## Minimum direct gaps of crystals of space group Cmmm

The table below lists the minimum direct gaps of 6 crystals of space group Cmmm, calculated with revPBE in ABINIT 10.8.3. The relaxation of the structures was done separately, with PBEsol, before these calculations. The mean atomic mass in the table is not a result of the calculations. It follows directly from the formula.

```
crystal	minimum direct gap (eV)	mean atomic mass (u)
ZrSiO4	1.51	30.6
Cs6BrCl5	5.17	87.9
Rb6BrCl5	4.86	64.2
SiGeO4	3.16	27.5
TiSiO4	1.17	23.3
HfSiO4	2.03	45.1
```

The smallest minimum direct gap belongs to TiSiO4, at 1.17 eV. The largest belongs to Cs6BrCl5, at 5.17 eV. There is a general tendency for the mean atomic mass and the minimum direct gap to rise together, though not in every case. Compare ZrSiO4 and SiGeO4: the mean atomic mass is higher for ZrSiO4 (30.6 u, against 27.5 u), but the minimum direct gap is smaller (1.51 eV, against 3.16 eV).